### Point defects in crystals that contain silicon: change in volume per atom and distance to the site's neighbours

Calculated with SevenNet-0 in SevenNet, the change in volume per atom and distance to the site's neighbours of 10 point defects in crystals that contain silicon are summarized in the following table.

| crystal | crystal structure | defect | change in volume (%) | mean distance to neighbours (Å) |
|---|---|---|---|---|
| Ge2SiN4 | I-42d | B-doped, cell of 28 atoms | −2.320 | 1.59 |
| Ru2Si3 | P-4c2 | 6.25% Co | −0.908 | 2.26 |
| Si3Ge3N8 | Cc | O-doped, cell of 28 atoms | 0.105 | 1.90 |
| Ru4SiGe3 | R3 | Ir-doped, cell of 32 atoms | 0.169 | 2.80 |
| Si2Sn | F222 | As-doped, +1.6% biaxial strain in the (110) plane, cell of 30 atoms | 0.410 | 2.46 |
| Si | Ia-3 | 1.56% As | 0.450 | 2.45 |
| ZnSiAs2 | R3m | 25% Ga | 0.656 | 2.48 |
| ZnSiN2 | I-42d | Ga-doped, cell of 40 atoms | 0.756 | 2.02 |
| SnSiO4 | P-42_1m | 6.25% N | 1.472 | 2.06 |
| Al2SiO5 | Pnnm | Ge-doped, cell of 32 atoms | 2.007 | 2.03 |

No clear relation between change in volume per atom and distance to the site's neighbours is apparent in this table.